Table of mean nearest-neighbour distance, electron affinity and surface energy for films with (110) faces that contain antimony

Calculations with PBE in the unnamed plane-wave code give the mean nearest-neighbour distance, electron affinity and surface energy listed below for 7 films with (110) faces that contain antimony.

```
crystal	crystal structure	film	mean nearest-neighbour distance (Å)	electron affinity (eV)	surface energy (J/m²)
NbRuSb(110)	half-Heusler	8.7 Å	2.556	4.089	1.78
YPtSb(110)	half-Heusler	4.6 Å	2.699	3.303	1.06
GaSb(110)	zinc blende	8.8 Å	2.677	4.016	0.44
ZnCdSb4(110)	F222	6.9 Å	2.752	4.353	0.41
InSb(110)	zinc blende	9.4 Å	2.857	3.862	0.34
BaSrPt2Sb6(110)	Amm2	5.3 Å	2.800	3.537	0.21
Sb4Te3Se3(110)	C2/m	14.0 Å	2.753	4.336	0.16
```

- The mean nearest-neighbour distance ranges from 2.556 Å for NbRuSb(110) to 2.857 Å for InSb(110).
- As a general tendency, the surface energy is lower where the mean nearest-neighbour distance is larger.
- The tendency does not hold for every pair. For InSb(110), the mean nearest-neighbour distance is larger than for Sb4Te3Se3(110) (2.857 Å and 2.753 Å), but the surface energy is higher (0.34 J/m² and 0.16 J/m²).